This table covers substitution energy and maximum gap near the Fermi level for 18 point defects in crystals that contain tellurium. The numbers come from calculations. They were run in GPAW with PBEsol.

```
crystal     crystal structure                                                             defect  substitution energy (eV)  max. gap near the Fermi level (eV)
Mg3TeC                  Pm-3m                                         Se-doped, cell of 40 atoms                    −0.612                                0.82
BiSbTe3                     –                                  Cl-doped, sheet, cell of 20 atoms                    −0.422                                0.50
GaCuTe2                 I-42d  Mg-doped, +2% biaxial strain in the (001) plane, cell of 32 atoms                    −0.402                                0.26
MgZn2Te3                 P3m1                                         Se-doped, cell of 24 atoms                    −0.318                                1.17
Ga2HgTe4                  I-4                                         Zn-doped, cell of 35 atoms                     0.538                                0.78
Al7Te10                   R32                                         Zn-doped, cell of 34 atoms                     0.596                                1.49
InSb3Te6                    –                                  As-doped, sheet, cell of 20 atoms                     0.717                                0.29
Sb2Te2Se                    –                                  Bi-doped, sheet, cell of 35 atoms                     0.754                                0.75
Mg4TeSe3                P-43m                                         Cl-doped, cell of 32 atoms                     0.839                                1.84
Ge2SnTe2Se               P3m1                                         Sb-doped, cell of 24 atoms                     1.007                                0.21
ZnTe                 wurtzite                                         As-doped, cell of 36 atoms                     1.093                                1.30
Sn4TeS7                   R3m                                         Bi-doped, cell of 24 atoms                     1.164                                0.34
ZnCd4Te5                  R3m                                         Sb-doped, cell of 30 atoms                     1.472                                0.41
Al2TeSe                     –                                   P-doped, sheet, cell of 36 atoms                     1.668                                1.27
CdTe              zinc blende                                         Bi-doped, cell of 32 atoms                     1.797                                0.41
Fe2TeSO8F2                 C2                                         Ni-doped, cell of 28 atoms                     1.913                                0.58
GaAgTe2                 I-42d                                         Se-doped, cell of 32 atoms                     2.244                                0.20
MgCdTe2                 P-4m2                                         Bi-doped, cell of 32 atoms                     3.137                                1.24
```

Among these crystals, Bi-doped MgCdTe2 has the highest substitution energy. Se-doped Mg3TeC has the lowest one. There is no clear trend between the maximum gap near the Fermi level and the substitution energy. High and low values are mixed. Split the table into two groups. The 3 crystals that contain cadmium have a mean substitution energy of 2.135 eV. The rest average 0.719 eV.